Computed elastic constant C13 and shear modulus of crystals that contain mercury

Using the unnamed code with r2SCAN+D3(BJ), the elastic constant C13 and shear modulus were calculated for 6 crystals that contain mercury, and the table below presents them side by side.

| crystal | C13 (GPa) | shear modulus (GPa) |
|---|---|---|
| ZnHgSeS (R3m) | 45 | 20.04 |
| Zn2Hg2TeSe2S (R3m) | 39 | 18.75 |
| ZnHgTeSe (R3m) | 35 | 18.60 |
| Mg4Hg2Te3Se3 (P3m1) | 32 | 13.07 |
| HgS (P3_221) | 16 | 13.84 |
| HgI2 (P4_2/nmc) | 11 | 5.40 |

ZnHgSeS stands out with a shear modulus of 20.04 GPa, the highest in the table, while the shear modulus of HgI2, at 5.40 GPa, is the lowest. On the whole, the elastic constant C13 and the shear modulus rise together: where the elastic constant C13 is higher, the shear modulus is mostly higher too, with some exceptions. Compare Mg4Hg2Te3Se3 with HgS: Mg4Hg2Te3Se3 has the higher elastic constant C13, 32 GPa against 16 GPa, while its shear modulus of 13.07 GPa is lower than the 13.84 GPa of HgS. If we separate out the 3 crystals that contain zinc, their mean shear modulus is 19.13 GPa, while the others average 10.77 GPa.